What follows is a table of minimum direct gaps for 11 crystals of space group P3m1, computed with FLEUR at the WC level. Structural relaxation was done in a separate, earlier step with PBEsol, and the values here were computed on the resulting structures. The mean atomic mass is included for reference and comes from the formula, not from the calculations.

| crystal | minimum direct gap (eV) | mean atomic mass (u) |
|---|---|---|
| Zn4SeS3 | 1.5 | 54.6 |
| Zn3BeTe4 | 1.5 | 89.4 |
| ZnCd2S3 | 1.1 | 64.4 |
| Cd2PbTe3 | 1.1 | 135.8 |
| GaBP2 | 1.0 | 35.6 |
| Cd4SeS3 | 0.7 | 78.1 |
| Si5Ge3 | 0.5 | 44.8 |
| Zn2TeSe | 0.4 | 84.3 |
| SiSn | 0.4 | 73.4 |
| ZnHgS2 | 0.4 | 82.5 |
| Cd2HgS3 | 0.3 | 86.9 |

No clear trend connects the minimum direct gap with the mean atomic mass here.